# Calculated gap between filled and empty levels and maximum shift of a host atom of point defects in crystals that contain sulfur

Calculated values of gap between filled and empty levels and maximum shift of a host atom follow for 9 point defects in crystals that contain sulfur. Method: PBE+D3(BJ). Program: VASP.

```
crystal,crystal structure,defect,gap between filled and empty levels (eV),max. shift of a host atom (Å)
ZrHf2S6,R-3,"Zr-on-Hf antisite, cell of 36 atoms",0.75,0.02
W3MoSe7S,P3m1,"S-on-Se antisite (site 7 of 7), cell of 36 atoms",0.77,0.04
WMoSeS3,P3m1,"S vacancy (site 2 of 6), cell of 35 atoms",0.47,0.05
Se5S,C2,"Se-on-S antisite, cell of 36 atoms",0.63,0.07
Mo2Te2SeS,P3m1,"Cu interstitial, cell of 25 atoms",0.00,0.10
Sn2SeS3,P3m1,"H interstitial, cell of 25 atoms",0.00,0.14
Hf3SeS5,P3m1,"Hf interstitial, cell of 37 atoms",0.00,0.16
TiSnS4,P-3m1,"S vacancy (next to 3 Sn), cell of 23 atoms",0.30,0.77
ZrHfSe3S,P3m1,"Hf interstitial, +0.75% biaxial strain in the (0001) plane, cell of 25 atoms",0.00,2.68
```

The smallest maximum shift of a host atom is that of the Zr-on-Hf antisite in ZrHf2S6, 0.02 Å. The largest is that of the Hf interstitial in ZrHfSe3S, 2.68 Å. A larger maximum shift of a host atom tends to go with a smaller gap between filled and empty levels, though not in every case. The S vacancy in TiSnS4 goes against this. Its maximum shift of a host atom is larger than that of the Cu interstitial in Mo2Te2SeS (0.77 Å against 0.10 Å), yet its gap between filled and empty levels is larger (0.30 eV against 0.00 eV). Mean maximum shift of a host atom: 0.95 Å for the 3 crystals that contain hafnium, 0.20 Å for the rest.